## Sheets that contain oxygen: ionisation energy, electron affinity and minimum direct gap

This table holds 10 sheets that contain oxygen. Each row gives the ionisation energy, electron affinity and minimum direct gap, calculated with LDA in Quantum ESPRESSO 7.5. The geometries are those relaxed with rev-vdW-DF2, not with the method used for the values.

| crystal | form | ionisation energy (eV) | electron affinity (eV) | minimum direct gap (eV) |
|---|---|---|---|---|
| PbHClO | 2 layers | 6.2 | 3.415 | 2.784 |
| MoO3 | single layer | 8.7 | 7.120 | 2.513 |
| GePbO2 | 2 layers | 4.8 | 2.880 | 2.486 |
| GeSnO2 | single layer | 5.9 | 4.155 | 2.143 |
| PbO | 4 layers | 4.5 | 2.924 | 1.902 |
| SnO | 3 layers | 4.6 | 3.935 | 1.846 |
| SnPbO2 | 4 layers | 5.0 | 4.144 | 1.619 |
| PdSeO3 | 2 layers | 5.4 | 4.450 | 1.228 |
| ZnPtO2 | single layer | 5.9 | 5.321 | 1.218 |
| WBr2O2 | 2 layers | 7.0 | 6.414 | 0.667 |

The ionisation energy and the electron affinity tend to rise together. A higher ionisation energy usually goes with a larger electron affinity. An exception is PbHClO against PdSeO3: PbHClO has the higher ionisation energy of the two (6.2 eV against 5.4 eV), yet its electron affinity of 3.415 eV is smaller than that of PdSeO3 (4.450 eV). The 4 crystals that contain lead have a mean electron affinity of 3.341 eV. The others have a mean of 5.232 eV. At the top of the electron affinity scale stands MoO3, with 7.120 eV. At the bottom stands GePbO2, with 2.880 eV.